# Bulk modulus, formation energy and mean nearest-neighbour distance computed for crystals of space group Pm-3m

Below are calculated values of the bulk modulus, formation energy and mean nearest-neighbour distance for 9 crystals of space group Pm-3m, obtained with r2SCAN+rVV10 in the unnamed plane-wave code.

```
crystal   bulk modulus (GPa)  formation energy (eV/atom)  mean nearest-neighbour distance (Å)
SnPb3Te4                  45                       -0.44                                 3.23
Sn3PbTe4                  46                       -0.33                                 3.19
Ca3SnO                    62                       -1.85                                 2.60
SnPb3O                    62                       -0.33                                 2.72
Yb3SnO                    73                       -1.84                                 2.56
Mg3SnO                    80                       -1.17                                 2.35
Mg3ZnO4                  176                       -2.67                                 2.11
Ti4C3N                   278                       -1.34                                 2.15
Ti4CN3                   295                       -1.82                                 2.12
```

The bulk modulus is highest for Ti4CN3 (295 GPa) and lowest for SnPb3Te4 (45 GPa). There is a general tendency for the bulk modulus to be lower where the mean nearest-neighbour distance is larger. A counterexample is Ti4C3N, whose mean nearest-neighbour distance (2.15 Å) is larger than that of Mg3ZnO4 (2.11 Å) but whose bulk modulus (278 GPa) is higher than the value for Mg3ZnO4 (176 GPa). The mean bulk modulus is 61 GPa among the 6 crystals that contain tin and 250 GPa among those that do not. Mg3ZnO4 and Ti4C3N have nearly the same mean nearest-neighbour distance (2.11 Å and 2.15 Å), yet their bulk modulus differs clearly, 176 GPa against 278 GPa.